**Table of computed volume per atom, shear modulus and elastic constant C33 for crystals of space group P4/mmm**

The table below lists the volume per atom, shear modulus and elastic constant C33 of 15 crystals of space group P4/mmm. All values were calculated with MACE-MPA-0 in MACE.

<table>
<tr><th>crystal</th><th>volume per atom (Å³)</th><th>shear modulus (GPa)</th><th>C33 (GPa)</th></tr>
<tr><td>In2ICl</td><td>39.616</td><td>5.82</td><td>35</td></tr>
<tr><td>Y2PCl3</td><td>27.751</td><td>29.21</td><td>171</td></tr>
<tr><td>Ba2ZrSnS6</td><td>25.849</td><td>27.85</td><td>97</td></tr>
<tr><td>Y6ZnInC2</td><td>23.391</td><td>50.79</td><td>140</td></tr>
<tr><td>Pt6PbSb</td><td>17.368</td><td>24.68</td><td>224</td></tr>
<tr><td>TaNbW2</td><td>17.090</td><td>91.35</td><td>462</td></tr>
<tr><td>ZrRu2Mo</td><td>16.490</td><td>59.87</td><td>281</td></tr>
<tr><td>ZrCrRu2</td><td>15.506</td><td>64.27</td><td>331</td></tr>
<tr><td>Ta3Co2Cu</td><td>14.466</td><td>52.37</td><td>213</td></tr>
<tr><td>TaCoRu2</td><td>14.018</td><td>113.42</td><td>393</td></tr>
<tr><td>Ba2TaGaO6</td><td>13.835</td><td>85.43</td><td>182</td></tr>
<tr><td>Al2CuIr</td><td>13.382</td><td>68.00</td><td>255</td></tr>
<tr><td>TaAlPb2O6</td><td>12.707</td><td>96.08</td><td>249</td></tr>
<tr><td>Co2RhRu</td><td>12.594</td><td>124.14</td><td>320</td></tr>
<tr><td>KLaV2O6</td><td>12.029</td><td>71.35</td><td>259</td></tr>
</table>

The volume per atom and the shear modulus vary largely in opposite directions: a larger volume per atom usually coincides with a lower shear modulus. One deviation concerns TaCoRu2 and KLaV2O6. The volume per atom is larger for TaCoRu2, at 14.018 Å³ against 12.029 Å³, but the shear modulus of TaCoRu2, 113.42 GPa, is higher than that of KLaV2O6, 71.35 GPa. Another exception concerns TaNbW2, whose volume per atom of 17.090 Å³ is larger than the 14.466 Å³ of Ta3Co2Cu, while its shear modulus of 91.35 GPa is nonetheless higher than the 52.37 GPa of Ta3Co2Cu. On average, the shear modulus is 96.64 GPa for the 3 crystals that contain cobalt and 56.23 GPa for the others.